Results for point defects in crystals that contain scandium: maximum shift of a host atom, defect formation energy and gap between filled and empty levels

The following table summarises maximum shift of a host atom, defect formation energy and gap between filled and empty levels for 8 point defects in crystals that contain scandium. The values were computed in VASP at the PBE level.

| crystal | crystal structure | defect | max. shift of a host atom (Å) | defect formation energy (eV) | gap between filled and empty levels (eV) |
|---|---|---|---|---|---|
| ScAl2In3N6 | P3m1 | N vacancy (next to 3 Al and 1 In), cell of 35 atoms | 0.37 | 3.08 | 0.000 |
| ScFe2BiO6 | R3 | Bi vacancy, cell of 39 atoms | 0.34 | 2.72 | 0.000 |
| LaScTa2O8 | Cm | Cu interstitial, cell of 25 atoms | 0.32 | 3.06 | 0.000 |
| Sc4InN5 | C2/m | N vacancy (next to 2 In and 4 Sc), cell of 29 atoms | 0.14 | 2.12 | 0.000 |
| ScInCu2O4 | P-3m1 | Sc-on-Cu antisite, −1% biaxial strain in the (0001) plane, cell of 32 atoms | 0.12 | −1.49 | 0.432 |
| ScTaO4 | I4_1md | O vacancy (next to 2 Sc and 1 Ta), cell of 35 atoms | 0.11 | 6.56 | 0.435 |
| YScAlN3 | C2/m | Al-on-Sc antisite (site 2 of 2), cell of 36 atoms | 0.06 | 1.89 | 0.571 |
| Cs2KScCl6 | Fm-3m | K-on-Cs antisite, cell of 30 atoms | 0.04 | 0.48 | 4.017 |

Of the crystals listed, the N vacancy in ScAl2In3N6 has the largest maximum shift of a host atom, at 0.37 Å, and the K-on-Cs antisite in Cs2KScCl6 the smallest, at 0.04 Å. A larger maximum shift of a host atom mostly goes with a smaller gap between filled and empty levels. Only neutral defects are considered. Atoms are taken to be exchanged with the pure elements.